### Crystals of space group I-4m2, calculated longitudinal speed of sound and Young's modulus

Calculations with PBEsol in VASP gave longitudinal speed of sound and Young's modulus for 11 crystals of space group I-4m2, as tabulated below.

| crystal | longitudinal speed of sound (km/s) | Young's modulus (GPa) |
|---|---|---|
| MgCd4Se5 | 3.714 | 41.5 |
| MgHg2SeS2 | 3.527 | 42.9 |
| Zn2HgTe3 | 3.352 | 52.4 |
| Ga2AgAsS2 | 4.633 | 71.9 |
| GaIn2As3 | 4.245 | 77.1 |
| Be2CdS3 | 6.101 | 102.3 |
| Ga2CuPS2 | 5.687 | 106.7 |
| Si2Ge3Sn | 5.337 | 113.2 |
| ThHfSi2O8 | 6.624 | 205.9 |
| Ga2InB2N5 | 8.154 | 325.3 |
| WMoC | 6.556 | 475.8 |

Longitudinal speed of sound is highest for Ga2InB2N5 (8.154 km/s) and lowest for Zn2HgTe3 (3.352 km/s). Young's modulus and longitudinal speed of sound tend to rise together: where Young's modulus is higher, longitudinal speed of sound is usually higher. Zn2HgTe3 and MgCd4Se5 do not fit this pattern. Young's modulus is higher for Zn2HgTe3 (52.4 GPa against 41.5 GPa), while its longitudinal speed of sound is lower (3.352 km/s against 3.714 km/s). Not every crystal here is known to be makeable, since calculations of this kind do not show that. Some exist only on paper.